### Calculated maximum zone-centre phonon frequency without LO shift, mean nearest-neighbour distance and minimum optical phonon frequency for crystals of space group F-43m

Using VASP 6.6.1 with r2SCAN, we obtained the maximum zone-centre phonon frequency without LO shift, mean nearest-neighbour distance and minimum optical phonon frequency of 7 crystals of space group F-43m, listed in the table below.

| crystal | max. phonon at Γ, no LO shift (cm⁻¹) | mean nearest-neighbour distance (Å) | min. optical phonon at Γ (cm⁻¹) |
|---|---|---|---|
| BaTiGaIr | 177.0 | 2.937 | 92.0 |
| TaNbW2 | 235.6 | 2.794 | 160.4 |
| TaW2Mo | 232.6 | 2.766 | 171.5 |
| Li2CuSb | 360.1 | 2.730 | 127.3 |
| SiPb6O8 | 831.9 | 2.003 | -25.9 |
| ZrSiO4 | 1070.5 | 1.676 | 46.9 |
| SiGeO4 | 1170.0 | 1.625 | -125.5 |

The table shows a tendency for the maximum zone-centre phonon frequency without LO shift to drop as the mean nearest-neighbour distance rises. Compare TaNbW2 and TaW2Mo: the mean nearest-neighbour distance is 2.794 Å for TaNbW2 and 2.766 Å for TaW2Mo, while the maximum zone-centre phonon frequency without LO shift is 235.6 cm⁻¹ and 232.6 cm⁻¹. Against the tendency, the maximum zone-centre phonon frequency without LO shift of TaNbW2 is higher. The mean nearest-neighbour distance spans from 1.625 Å for SiGeO4 to 2.937 Å for BaTiGaIr.

Imaginary phonon frequencies appear in the table with a minus sign. A structure that has one is not stable in the form computed here.